Listed below are 6 elemental crystals with their elastic constant C44, estimated Vickers hardness and Debye temperature, all calculated in the unnamed plane-wave code with PBE.

| crystal | structure | C44 (GPa) | estimated Vickers hardness (GPa) | elastic Debye temperature (K) |
|---|---|---|---|---|
| C | P6_3/mmc | 458.6 | 79.0 | 2223.2 |
| C | diamond | 557.5 | 78.2 | 2210.5 |
| Si | diamond | 74.1 | 9.4 | 629.4 |
| Si | P6_3/mmc | 48.7 | 9.3 | 625.1 |
| Ge | diamond | 51.9 | 6.6 | 334.4 |
| Sn | diamond | 26.0 | 3.1 | 194.8 |

At 557.5 GPa, the elastic constant C44 of C (diamond) is the highest in the table. That of Sn, at 26.0 GPa, is the lowest. In most cases, a crystal with a higher estimated Vickers hardness also has a higher elastic constant C44. C (P6_3/mmc) has a higher estimated Vickers hardness than C (diamond) (79.0 GPa against 78.2 GPa). Its elastic constant C44, at 458.6 GPa, is nevertheless lower than the 557.5 GPa of C (diamond).